Crystals of three elements: net spin moments per atom

This section reports the net spin moments per atom of 10 crystals of three elements. The values were computed at the LDA level using GPAW. The mean atomic mass requires no calculation of the crystal. It is fixed by the composition.

| crystal | structure | net moment per atom (μB) | mean atomic mass (u) |
|---|---|---|---|
| FeRu2Sn | Heusler | 0.958 | 94 |
| VPtSi | Pnma | 0.108 | 91 |
| Mg3MnTe4 | P-4m2 | 0.000 | 80 |
| V2CuSe4 | spinel | 0.410 | 69 |
| CrCoAs | P4/nmm | 0.639 | 62 |
| CsMoF3 | cubic perovskite | 0.396 | 57 |
| TaVS5 | Pmm2 | 0.042 | 56 |
| CaMnO3 | cubic perovskite | 0.589 | 29 |
| Li6NiCl8 | Fm-3m | 0.133 | 26 |
| MnHO2 | P2_1/c | 0.500 | 22 |

The net spin moment per atom ranges from 0.000 μB for Mg3MnTe4 to 0.958 μB for FeRu2Sn. The mean atomic mass does not follow the net spin moment per atom in any evident way. A mean net spin moment per atom of 0.187 μB is found for the 3 crystals that contain vanadium. The rest of the table gives a mean of 0.459 μB.